Results for aluminium vacancies in crystals that contain nitrogen: defect formation energy, outward shift of the neighbours and maximum shift of a host atom

Calculated with SevenNet-0 in SevenNet, the defect formation energy, outward shift of the neighbours and maximum shift of a host atom of 17 aluminium vacancies in crystals that contain nitrogen are collected in the table below.

| crystal | crystal structure | defect | defect formation energy (eV) | mean outward shift of neighbours (Å) | max. shift of a host atom (Å) |
|---|---|---|---|---|---|
| TaAlN2O | Cc | Al vacancy, cell of 39 atoms | 9.47 | 0.1 | 0.231 |
| GaAlN2 | Cm | Al vacancy (site 3 of 3), cell of 23 atoms | 9.38 | 0.3 | 0.508 |
| AlN | – | Al vacancy, sheet, cell of 31 atoms | 8.73 | 0.0 | 0.032 |
| Al5GaN6 | P3m1 | Al vacancy (site 1 of 5), cell of 47 atoms | 8.56 | 0.3 | 0.331 |
| Al5BN6 | R3 | Al vacancy (site 2 of 3), cell of 47 atoms | 8.48 | 0.2 | 0.260 |
| AlGaIn2N4 | P3m1 | Al vacancy, cell of 31 atoms | 8.29 | 0.3 | 0.396 |
| Al2InN3 | P6_3mc | Al vacancy (site 1 of 2), cell of 35 atoms | 8.18 | 0.4 | 0.413 |
| Al3Ga2InN6 | P3m1 | Al vacancy (site 2 of 3), cell of 35 atoms | 8.03 | 0.4 | 0.402 |
| Al2GaInN4 | Cm | Al vacancy (site 4 of 4), cell of 31 atoms | 8.00 | 0.5 | 0.946 |
| YScAl4N6 | Cm | Al vacancy (site 2 of 2), cell of 35 atoms | 7.84 | 0.3 | 0.423 |
| AlBN2 | P-4m2 | Al vacancy, cell of 63 atoms | 6.59 | 0.1 | 0.152 |
| YSc2Al2N5 | R3m | Al vacancy (site 1 of 2), cell of 39 atoms | 6.50 | 0.1 | 0.171 |
| Y2ScAlN4 | R3m | Al vacancy, cell of 31 atoms | 6.30 | 0.2 | 0.164 |
| AlB2N3 | Cmc2_1 | Al vacancy, cell of 47 atoms | 6.13 | 0.1 | 0.244 |
| Al3InN4 | Pm-3m | Al vacancy, cell of 31 atoms | 5.13 | 0.2 | 0.249 |
| AlFe3N4 | R3m | Al vacancy, cell of 31 atoms | 3.85 | 0.1 | 0.233 |
| Al2PN | R3m | Al vacancy (4-fold site), −1.5% biaxial strain in the (0001) plane, cell of 27 atoms | 1.42 | 0.3 | 0.409 |

The outward shift of the neighbours and the maximum shift of a host atom mostly rise together across the table. The tendency fails for the Al vacancy in Y2ScAlN4 and the Al vacancy in AlB2N3. Although the Al vacancy in Y2ScAlN4 has the larger outward shift of the neighbours, 0.2 Å against 0.1 Å, its maximum shift of a host atom of 0.164 Å is smaller than the 0.244 Å of the Al vacancy in AlB2N3. The comparison of the Al vacancy in Al3Ga2InN6 with the Al vacancy in GaAlN2 gives one more exception. Although the Al vacancy in Al3Ga2InN6 has the larger outward shift of the neighbours (0.4 Å against 0.3 Å), its maximum shift of a host atom is smaller than that of the Al vacancy in GaAlN2 (0.402 Å against 0.508 Å).